### Crystals of space group C2/m: transverse speed of sound, Poisson's ratio and volume per atom

This table covers 16 crystals of space group C2/m. It shows transverse speed of sound, Poisson's ratio and volume per atom. These were computed with PBEsol, using the unnamed code.

| crystal | transverse speed of sound (km/s) | Poisson's ratio | volume per atom (Å³) |
|---|---|---|---|
| CaAu2Sn2 | 1.431 | 0.378 | 23.951 |
| W6Mo | 2.896 | 0.293 | 15.643 |
| Ba2LaTaO6 | 2.473 | 0.349 | 15.844 |
| GeSn3O8 | 3.780 | 0.290 | 11.449 |
| RbK5F6 | 2.468 | 0.272 | 19.250 |
| SrCaO4 | 2.973 | 0.309 | 13.422 |
| MoP2 | 4.549 | 0.234 | 14.293 |
| GeSn2Se4 | 1.662 | 0.346 | 25.330 |
| ReGe2 | 3.001 | 0.251 | 15.843 |
| SiC | 7.030 | 0.194 | 10.740 |
| AlGa2Ag3O6 | 2.781 | 0.349 | 11.588 |
| Y2Ge2O7 | 3.167 | 0.337 | 14.006 |
| NbAlO4 | 4.238 | 0.316 | 11.752 |
| Li3InCo2O6 | 3.244 | 0.305 | 8.912 |
| TaWSi4 | 4.262 | 0.178 | 13.859 |
| Y3Sc2GaN6 | 4.381 | 0.252 | 12.573 |

GeSn2Se4 has the largest volume per atom, at 25.330 Å³. Li3InCo2O6 has the smallest, at 8.912 Å³. As a rule, a higher transverse speed of sound comes with a smaller volume per atom. The rule is not strict.

MoP2 and AlGa2Ag3O6 are one exception. The transverse speed of sound of MoP2 is higher (4.549 km/s against 2.781 km/s). But its volume per atom is larger (14.293 Å³ against 11.588 Å³). The mean volume per atom is 20.243 Å³ for the 3 crystals that contain tin, and 13.671 Å³ for the others.